The table below lists the surface energy and net spin moment per atom of 12 films that contain oxygen. All values were calculated with PBEsol in GPAW 26.7.0.

```json
[
  {"crystal": "MnO(001)", "crystal structure": "rock salt", "film": "10.8 Å", "surface energy (J/m²)": 0.600, "net moment per atom (μB)": 2.330},
  {"crystal": "MgFe2O3(001)", "crystal structure": "I4/mmm", "film": "19.3 Å", "surface energy (J/m²)": 1.007, "net moment per atom (μB)": 1.325},
  {"crystal": "TiCoO3(0001)", "crystal structure": "R-3", "film": "13.8 Å", "surface energy (J/m²)": 0.940, "net moment per atom (μB)": 0.600},
  {"crystal": "VCr2O6(001)", "crystal structure": "P4_2/mnm", "film": "4.3 Å", "surface energy (J/m²)": 2.040, "net moment per atom (μB)": 0.556},
  {"crystal": "Ta2FeO6(100)", "crystal structure": "P4_2/mnm", "film": "9.6 Å", "surface energy (J/m²)": 1.127, "net moment per atom (μB)": 0.444},
  {"crystal": "Cs2NiO2(110)", "crystal structure": "I4/mmm", "film": "9.2 Å", "surface energy (J/m²)": 0.156, "net moment per atom (μB)": 0.400},
  {"crystal": "CoSb2O6(100)", "crystal structure": "P4_2/mnm", "film": "9.3 Å", "surface energy (J/m²)": 1.256, "net moment per atom (μB)": 0.344},
  {"crystal": "TiOF(0001)", "crystal structure": "R-3m", "film": "17.3 Å", "surface energy (J/m²)": 0.238, "net moment per atom (μB)": 0.333},
  {"crystal": "TiVO4(100)", "crystal structure": "Cmmm", "film": "6.4 Å", "surface energy (J/m²)": 0.340, "net moment per atom (μB)": 0.167},
  {"crystal": "HfVO4(100)", "crystal structure": "P-42_1m", "film": "4.7 Å", "surface energy (J/m²)": 1.091, "net moment per atom (μB)": 0.167},
  {"crystal": "CeRuPO(100)", "crystal structure": "P4/nmm", "film": "4.0 Å", "surface energy (J/m²)": 1.624, "net moment per atom (μB)": 0.084},
  {"crystal": "TiRuO4(100)", "crystal structure": "Cmmm", "film": "6.5 Å", "surface energy (J/m²)": 0.965, "net moment per atom (μB)": 0.002}
]
```

The surface energy does not appear to depend in any clear way on the net spin moment per atom for these crystals. The net spin moment per atom spans a range from 0.002 μB for TiRuO4(100) up to 2.330 μB for MnO(001), which mark the smallest and largest values in the set.